The maximum atomic spin moment, volume per atom and band gap were calculated for 6 crystals of space group P4/mmm that contain bromine. The method is PBEsol. The program is the unnamed code.

| crystal | max. spin moment of an atom (μB) | volume per atom (Å³) | band gap (eV) |
|---|---|---|---|
| CaMnPBr | 4.2 | 22.1 | 0.00 |
| KFeBr4 | 3.5 | 33.7 | 0.25 |
| CsFeBr4 | 3.5 | 34.5 | 0.28 |
| NaFeBr4 | 3.5 | 33.2 | 0.24 |
| RbFeBr4 | 3.5 | 34.0 | 0.26 |
| PrBi2BrO4 | 1.8 | 17.4 | 0.00 |

Consider NaFeBr4 0.24 eV, KFeBr4 0.25 eV, RbFeBr4 0.26 eV, CsFeBr4 0.28 eV. One element goes down a group from each crystal to the next. The band gap rises every time. The band gap and the volume per atom tend to rise together. A larger band gap mostly goes with a larger volume per atom.